Table of change in volume per atom, density of states near the Fermi level and distance to the site's neighbours for point defects in crystals that contain titanium

Change in volume per atom, density of states near the Fermi level and distance to the site's neighbours were calculated for 10 point defects in crystals that contain titanium with PBEsol in VASP 6.6.1 and are collected below.

```
crystal,crystal structure,defect,change in volume (%),DOS within 0.4 eV of the Fermi level (states/eV per atom),mean distance to neighbours (Å)
ZrTi2,P6/mmm,25% Y,2.464,1.1,3.10
ZrHf2TiSi4,Pm,"12.5% Y, +4.5% biaxial strain in the (001) plane",0.999,0.4,2.80
Ti3AlCu6,Amm2,16.7% Co,-2.109,0.7,2.75
TiPt8,I4/mmm,12.5% Ni,-2.938,0.9,2.72
TiNiSi2,P4/mmm,25% Zr,3.764,0.5,2.70
Ti2NbCN2,Immm,10% P,3.685,0.4,2.33
Ti3NbC4,Pmmm,25% B,2.611,0.2,2.21
Ti6AlGaC2,P4/mmm,16.7% Mg,1.803,0.7,2.10
Sr2TiTaO6,I4/m,"Zr-doped, cell of 40 atoms",0.727,0.2,2.07
TiVO4,P-42_1m,"Sb-doped, cell of 24 atoms",3.152,0.3,1.99
```

In most rows a higher density of states near the Fermi level goes with a larger distance to the site's neighbours. Ti6AlGaC2 with 16.7% Mg and ZrHf2TiSi4 with 12.5% Y go against the trend. Density of states near the Fermi level: 0.7 states/eV per atom and 0.4 states/eV per atom. Distance to the site's neighbours: 2.10 Å and 2.80 Å, so the distance to the site's neighbours of Ti6AlGaC2 with 16.7% Mg is smaller.